## Crystals that contain gold: density, minimum optical phonon frequency, volume per atom and Fermi velocity

Below you will find 13 crystals that contain gold, together with their density, minimum optical phonon frequency, volume per atom and Fermi velocity. These numbers were calculated using GPAW 26.7.0 and r2SCAN.

| crystal | structure | density (g/cm³) | min. optical phonon at Γ (cm⁻¹) | volume per atom (Å³) | mean Fermi velocity (×10⁵ m/s) |
|---|---|---|---|---|---|
| Al2Au | antifluorite | 7.633 | 231 | 18.20 | 11.309 |
| Li2AuSn | F-43m | 7.991 | 112 | 17.12 | 10.854 |
| AlGaAu | half-Heusler | 8.861 | 162 | 18.34 | 12.055 |
| MnAuSb | half-Heusler | 9.305 | 125 | 22.23 | 5.568 |
| Zr2Au | I4/mmm | 9.939 | 89 | 21.13 | 4.532 |
| In2Au | antifluorite | 9.980 | 117 | 23.66 | 12.262 |
| YInAu2 | Heusler | 11.818 | 68 | 20.99 | 8.877 |
| CdAg2Au | Heusler | 12.068 | 94 | 18.06 | 13.989 |
| MnAlAu2 | Heusler | 12.153 | 80 | 16.25 | 9.412 |
| Ni3Au | Cu3Au type | 12.465 | 132 | 12.42 | 2.541 |
| ZnAu | Fd-3m | 13.513 | 93 | 16.12 | 14.989 |
| AlAu2 | I4/mmm | 14.084 | 87 | 16.54 | 12.401 |
| HfAu2 | I4/mmm | 17.140 | 95 | 18.49 | 3.247 |

For these crystals, the volume per atom and the Fermi velocity do not appear to be related in any clear way. The Fermi velocity ranges from 2.541 ×10⁵ m/s for Ni3Au up to 14.989 ×10⁵ m/s for ZnAu.